This table collects the calculated volume per atom and maximum atomic spin moment of 8 crystals of three elements. All values come from PBEsol calculations carried out in VASP.

```
crystal   structure  volume per atom (Å³)  max. spin moment of an atom (μB)
Mn2SnS4        Cmmm                  18.8                               4.1
Fe6AgSn4       R-3m                  15.3                               2.1
Co7Pd6Pt     P4/mmm                  12.7                               1.9
NbV3O8         C222                  11.3                               1.3
Mn2Ni9Pt     P4/mmm                  11.1                               3.2
HfVO4        P2_1/c                  11.0                               1.0
V2ZnO4     I4_1/amd                  10.3                               1.5
MgCu6O7        C2/m                   9.2                               0.3
```

The maximum atomic spin moment ranges from 0.3 μB for MgCu6O7 to 4.1 μB for Mn2SnS4. On the whole, a larger maximum atomic spin moment goes with a larger volume per atom. The tendency does not hold for Mn2Ni9Pt and Co7Pd6Pt. Here the crystal with the larger maximum atomic spin moment, Mn2Ni9Pt (3.2 μB against 1.9 μB), has the smaller volume per atom (11.1 Å³ against 12.7 Å³).